Collected below are 7 arsenic-doped crystals and their change in volume per atom, gap between filled and empty levels and distance to the site's neighbours, each value the result of a PBEsol calculation in VASP.

| crystal | crystal structure | defect | change in volume (%) | gap between filled and empty levels (eV) | mean distance to neighbours (Å) |
|---|---|---|---|---|---|
| Y2CdSe4 | I4_1/amd | As-doped, cell of 28 atoms | −0.1 | 0.00 | 2.780 |
| MgCdSeS | R3m | As-doped, cell of 28 atoms | 1.2 | 0.14 | 2.613 |
| Mg4Se3S | Pm | As-doped, cell of 32 atoms | 1.2 | 0.44 | 2.608 |
| MgCd5Te3Se3 | P3m1 | As-doped, cell of 36 atoms | −1.4 | 0.00 | 2.571 |
| Cu2ZnSnSe4 | I-42m | As-doped, cell of 40 atoms | −0.5 | 0.00 | 2.548 |
| GaP | R-3m | As-doped, +0.75% biaxial strain in the (0001) plane, cell of 28 atoms | 0.4 | 0.69 | 2.420 |
| BaLi2MgP2O8 | P-3 | As-doped, cell of 42 atoms | 1.5 | 4.86 | 1.708 |

Where the change in volume per atom is larger, the gap between filled and empty levels is mostly larger too. Not every pair fits. With a change in volume per atom of 1.2 %, As-doped MgCdSeS is ahead of As-doped GaP at 0.4 %, but its gap between filled and empty levels of 0.14 eV is smaller than the 0.69 eV of As-doped GaP.